Minimum direct gap, lattice parameter a and formation energy across crystals of space group R3 that contain oxygen

The table lists the minimum direct gap, lattice parameter a and formation energy of 11 crystals of space group R3 that contain oxygen, calculated with PBEsol in GPAW 26.7.0.

| crystal | minimum direct gap (eV) | a (Å) | formation energy (eV/atom) |
|---|---|---|---|
| NaLiBi2O6 | 0.74 | 5.5323 | -1.21 |
| Zn5CdO6 | 0.41 | 5.7041 | -1.38 |
| Na2BiSbO6 | 0.79 | 5.5948 | -1.39 |
| Na2VBiO6 | 1.20 | 5.4864 | -1.62 |
| MgCdGeSnO6 | 1.65 | 5.2441 | -1.84 |
| ScIn3O6 | 2.24 | 5.4531 | -2.11 |
| Ti2ZnCdO6 | 3.14 | 5.1609 | -2.38 |
| NaLiNb2O6 | 3.30 | 5.3384 | -2.60 |
| YAl3O6 | 4.98 | 5.0349 | -3.15 |
| YScAl2O6 | 4.44 | 5.1894 | -3.24 |
| La5LuO9 | 3.91 | 6.6810 | -3.45 |

The table shows a tendency for the formation energy to decrease as the minimum direct gap increases. YAl3O6 breaks the pattern relative to La5LuO9. Its minimum direct gap is larger (4.98 eV against 3.91 eV), and still its formation energy is higher (-3.15 eV/atom against -3.45 eV/atom). The minimum direct gap ranges from 0.41 eV for Zn5CdO6 to 4.98 eV for YAl3O6.